The effective hole mass and band gap of crystals of three elements, calculated

Listed below are 11 crystals of three elements with their effective hole mass and band gap. All values were calculated with LDA, using Elk. Relaxation of the structures was done first, with PBE. The band gaps here come from LDA, which usually gives smaller values than measurement.

| crystal | hole mass (mₑ) | band gap (eV) |
|---|---|---|
| Ca3PCl3 (Pm-3m) | 0.42 | 1.651 |
| Al2AsP (R3m) | 0.26 | 1.310 |
| Li4BrCl3 (Cmmm) | 0.87 | 5.101 |
| Ca3PI3 (Pm-3m) | 0.35 | 1.209 |
| BaSr3F8 (Pm-3m) | 2.86 | 6.119 |
| ScInN2 (R-3m) | 0.42 | 1.765 |
| ScPtSb (half-Heusler) | 0.17 | 0.490 |
| Sr3CdF8 (Pm-3m) | 3.72 | 4.456 |
| ZrPtSn (half-Heusler) | 0.44 | 0.962 |
| BaMgSe2 (R-3m) | 0.33 | 1.691 |
| Al3As2P (P3m1) | 0.25 | 1.322 |

- Crystals with a larger effective hole mass mostly have a larger band gap as well.
- One exception: ZrPtSn has a larger effective hole mass than BaMgSe2, 0.44 mₑ against 0.33 mₑ, but a smaller band gap, 0.962 eV against 1.691 eV.
- Ca3PI3 is another exception. It has the larger effective hole mass (0.35 mₑ against 0.25 mₑ for Al3As2P), yet its band gap is smaller, at 1.209 eV against 1.322 eV.
- The smallest effective hole mass is that of ScPtSb, 0.17 mₑ. The largest is that of Sr3CdF8, 3.72 mₑ.